**Elastic constant C12, density and elastic constant C44 for crystals that contain silver**

Below are elastic constant C12, density and elastic constant C44 for 7 crystals that contain silver. The values were computed with SevenNet-l3i5, using SevenNet.

\begin{tabular}{lrrrr}
\hline
crystal & structure & C12 (GPa) & density (g/cm³) & C44 (GPa) \\
\hline
V2GaAg4Si & R-3m & 123.1 & 8.0 & 4.10 \\
MnAg2Sn & Heusler & 101.2 & 8.6 & 28.29 \\
In3AgP2Te2 & P-4m2 & 24.0 & 5.2 & 20.53 \\
YTaCu8Ag2 & R3m & 109.6 & 9.6 & 32.65 \\
AgPd2Sn & Heusler & 132.6 & 10.6 & 43.73 \\
TiAg & CsCl type & 115.3 & 7.4 & 53.82 \\
RbIn6Ag4 & P-6m2 & 33.5 & 7.2 & 9.08 \\
\hline
\end{tabular}

Density: maximum 10.6 g/cm³ (AgPd2Sn), minimum 5.2 g/cm³ (In3AgP2Te2). In most cases, the higher the density, the higher the elastic constant C12. Against the tendency: density 8.6 g/cm³ for MnAg2Sn and 7.4 g/cm³ for TiAg, elastic constant C12 101.2 GPa and 115.3 GPa. The elastic constant C12 of MnAg2Sn is thus lower despite its higher density. The same departure occurs for YTaCu8Ag2 relative to V2GaAg4Si: with density at 9.6 g/cm³ against 8.0 g/cm³, the elastic constant C12 of YTaCu8Ag2 is lower, at 109.6 GPa against 123.1 GPa.